For 13 crystals that contain lead, the Debye temperature, formation energy and volume per atom were calculated with PET-OMat-S in UPET and collected in the table below.

| crystal | elastic Debye temperature (K) | formation energy (eV/atom) | volume per atom (Å³) |
|---|---|---|---|
| Cs2CdPbBr6 (P4/mmm) | 135.4 | -1.41 | 39.261 |
| Ba2SnPbS4 (P2_1) | 176.2 | -1.31 | 31.581 |
| MgPbTeSe (P3m1) | 72.7 | -0.66 | 37.564 |
| Si5PbN8 (Pm) | 641.5 | -0.65 | 11.612 |
| Ba2Mg4PbSb3 (P-4m2) | 161.9 | -0.55 | 31.014 |
| CdPb3Se2S2 (R3m) | 175.8 | -0.53 | 26.837 |
| Cd5PbS6 (C2/m) | 261.2 | -0.51 | 21.890 |
| Pb4TeSe2S (Pmmm) | 177.0 | -0.51 | 30.622 |
| GePb3S4 (P4/mmm) | 227.4 | -0.43 | 25.543 |
| Li6ScPb (R-3m) | 203.2 | -0.04 | 19.753 |
| Pb2Se3S (R-3m) | 150.3 | -0.02 | 29.205 |
| Si6PbC7 (I-4m2) | 817.6 | 0.07 | 11.438 |
| Cr6GaPb (Pm-3) | 379.7 | 0.35 | 13.330 |

At the two ends of the range of Debye temperature stood Si6PbC7 with 817.6 K and MgPbTeSe with 72.7 K. A larger volume per atom tended to go with a lower Debye temperature in this table. An example that did not follow was Ba2SnPbS4 against Pb2Se3S. The volume per atom was 31.581 Å³ for Ba2SnPbS4 and 29.205 Å³ for Pb2Se3S, yet the Debye temperature of Ba2SnPbS4 (176.2 K) was higher than that of Pb2Se3S (150.3 K). The 4 crystals that contain selenium had a mean Debye temperature of 144.0 K, the others one of 333.8 K.